Calculated distance to the site's neighbours, density of states near the Fermi level and change in volume per atom for point defects in crystals that contain silicon

Each of the 10 point defects in crystals that contain silicon in the table was calculated with PBE in VASP, and the columns give the distance to the site's neighbours, density of states near the Fermi level and change in volume per atom that came out.

```
crystal,crystal structure,defect,mean distance to neighbours (Å),DOS within 0.4 eV of the Fermi level (states/eV per atom),change in volume (%)
ZrNb3Si2C6,P3m1,4.17% N,1.81,0.300,-0.52
MoSiC2,P3m1,12.5% Ga,2.02,0.409,1.31
WSiC2,P6_3mc,12.5% Bi,2.29,0.366,3.70
MoSi2C3,P3m1,25% Sb,2.40,0.429,19.03
CoSi2,fluorite,12.5% Pd,2.47,0.321,2.74
ZnIr2Si2,P-3m1,25% Ge,2.49,0.345,0.87
TiSi2,Fddd,25% V,2.64,0.327,-2.71
ZrTi3Si4,Pm,16.7% V,2.66,0.465,-1.31
Si2Ge5Sn,R3m,12.5% Sb,2.74,0.116,2.50
TiNbSi2,Immm,"Ta-doped, cell of 32 atoms",2.81,0.516,-0.02
```

Sorted from the highest density of states near the Fermi level to the lowest density of states near the Fermi level, the list starts with Ta-doped TiNbSi2 at 0.516 states/eV per atom and ends with Si2Ge5Sn with 12.5% Sb at 0.116 states/eV per atom. In this table the density of states near the Fermi level and the distance to the site's neighbours show no clear relation to each other. Of the crystals in the table, 3 contain titanium. Their mean density of states near the Fermi level is 0.436 states/eV per atom, while the others have a mean of 0.327 states/eV per atom.